Calculated elastic constant C12, mean nearest-neighbour distance, elastic constant C44 and formation energy of crystals of four elements

Using UPET 0.3.1, I obtained the elastic constant C12, mean nearest-neighbour distance, elastic constant C44 and formation energy of 8 crystals of four elements at the PET-OMat-S level. These calculated values are listed in the table.

\begin{tabular}{lrrrrr}
\hline
crystal & structure & C12 (GPa) & mean nearest-neighbour distance (Å) & C44 (GPa) & formation energy (eV/atom) \\
\hline
CrFe4SiB2 & I4/mcm & 125.11 & 2.1166 & 130.5 & -0.3264 \\
MnFeNi9Pt & P4mm & 150.86 & 2.5027 & 122.8 & -0.0902 \\
Ni3Pd3Si2Ge & P-6 & 134.04 & 2.3931 & 87.7 & -0.5664 \\
TiNbCoRu & P4mm & 114.32 & 2.6320 & 77.8 & -0.3404 \\
La2Zn2CoNi7 & P-6m2 & 90.50 & 2.5296 & 54.0 & -0.2937 \\
TiCdCu2Te4 & I-42m & 41.13 & 2.6449 & 14.8 & -0.3143 \\
InAuPdSn & F-43m & 94.36 & 2.9921 & 9.4 & -0.0796 \\
NaLiHg2Te2 & P-3m1 & 60.14 & 3.1348 & 4.0 & -0.3579 \\
\hline
\end{tabular}

On the whole, the elastic constant C44 rises with the elastic constant C12: where the elastic constant C12 is higher, the elastic constant C44 is mostly higher too. An exception is MnFeNi9Pt: its elastic constant C12 of 150.86 GPa is higher than that of CrFe4SiB2 (125.11 GPa), but its elastic constant C44 is lower, 122.8 GPa compared with 130.5 GPa. Splitting the table, the 3 crystals that contain nickel average 125.13 GPa in elastic constant C12, while the others average 87.01 GPa.